## Computed phonon-limited resistivity at 300 K, electron–phonon coupling constant and maximum zone-centre phonon frequency without LO shift for crystals of two elements

We used the unnamed code with PBEsol to calculate the phonon-limited resistivity at 300 K, electron–phonon coupling constant and maximum zone-centre phonon frequency without LO shift of 11 crystals of two elements. The table shows the values.

| crystal | resistivity from phonons at 300 K (μΩ cm) | electron–phonon coupling λ | max. phonon at Γ, no LO shift (cm⁻¹) |
|---|---|---|---|
| TiSi2 (Fddd) | 11 | 0.3 | 441 |
| LuPt3 (Cu3Au type) | 14 | 0.3 | 171 |
| YSe (rock salt) | 30 | 0.8 | 213 |
| ScSb (rock salt) | 15 | 0.1 | 221 |
| TiRh3 (Cu3Au type) | 12 | 0.4 | 225 |
| InAg5 (R32) | 5 | 0.2 | 168 |
| TiIr7 (Fm-3m) | 8 | 0.3 | 217 |
| Mo3Si (Pm-3n) | 13 | 0.4 | 340 |
| NbMo (Cmme) | 6 | 0.3 | 251 |
| Cu2Si (P-62m) | 16 | 0.3 | 337 |
| PdPt3 (I4/mmm) | 11 | 0.4 | 208 |

The phonon-limited resistivity at 300 K and the maximum zone-centre phonon frequency without LO shift show no clear relation in this table. At 441 cm⁻¹, the maximum zone-centre phonon frequency without LO shift of TiSi2 is the highest in the set. The maximum zone-centre phonon frequency without LO shift of InAg5 is the lowest, at 168 cm⁻¹.